## A computational survey of isotopically pure lattice thermal conductivity at 300 K and minimum optical phonon frequency in crystals of three elements

The table below summarises the isotopically pure lattice thermal conductivity at 300 K and minimum optical phonon frequency of 10 crystals of three elements. All values were obtained from PBEsol calculations performed in the unnamed code.

| crystal | structure | lattice thermal conductivity at 300 K, single isotopes (W/(m K)) | min. optical phonon at Γ (cm⁻¹) |
|---|---|---|---|
| Al2In3As5 | I-4m2 | 13.0 | 44 |
| ZrTiO4 | Pmc2_1 | 3.1 | 33 |
| TaZn2N3 | Cmc2_1 | 23.3 | 91 |
| SrMoO4 | I4_1/a | 3.0 | 90 |
| ScTaO4 | C2/c | 3.8 | 105 |
| LuVO4 | I4_1/a | 5.5 | 111 |
| AlIn3As4 | P3m1 | 14.8 | 35 |
| AlIn3Sb4 | P3m1 | 8.5 | 27 |
| Cu3SbTe4 | I-42m | 5.1 | 49 |
| Ga4Sb3As | P3m1 | 16.5 | 36 |

Across the table, the minimum optical phonon frequency spans from 27 cm⁻¹ in AlIn3Sb4 up to 111 cm⁻¹ in LuVO4. No clear relationship between the minimum optical phonon frequency and the isotopically pure lattice thermal conductivity at 300 K emerges from this table. The mean minimum optical phonon frequency is 35 cm⁻¹ for the 3 crystals that contain indium and 74 cm⁻¹ for all others.